## Crystals of space group Pmn2_1 that contain phosphorus compared by lattice parameter c, volume per atom and band gap

The values in the following table, the lattice parameter c, volume per atom and band gap of 6 crystals of space group Pmn2_1 that contain phosphorus, were obtained from PBEsol calculations in ABINIT. The mean atomic mass needs no calculation of the crystal, since it follows from the formula alone.

| crystal | c (Å) | volume per atom (Å³) | mean atomic mass (u) | band gap (eV) |
|---|---|---|---|---|
| GaInAsP | 5.7635 | 23.98 | 73 | 0.45 |
| Al2AsP | 6.4599 | 21.65 | 40 | 1.54 |
| GaAlP2 | 5.4581 | 20.35 | 40 | 1.46 |
| AlGaPN | 5.6586 | 15.15 | 35 | 0.00 |
| GaBPN | 5.2709 | 11.62 | 31 | 0.88 |
| Li3PO4 | 4.8353 | 9.61 | 14 | 6.03 |

Crystals with a larger lattice parameter c tend to have a larger volume per atom as well. One exception is Al2AsP, which has a larger lattice parameter c than GaInAsP (6.4599 Å against 5.7635 Å) but a smaller volume per atom (21.65 Å³ against 23.98 Å³). The lattice parameter c ranges from 4.8353 Å for Li3PO4 up to 6.4599 Å for Al2AsP. Averaged over the 3 crystals that contain aluminium, the lattice parameter c comes to 5.8589 Å. For the remaining crystals the mean is 5.2899 Å.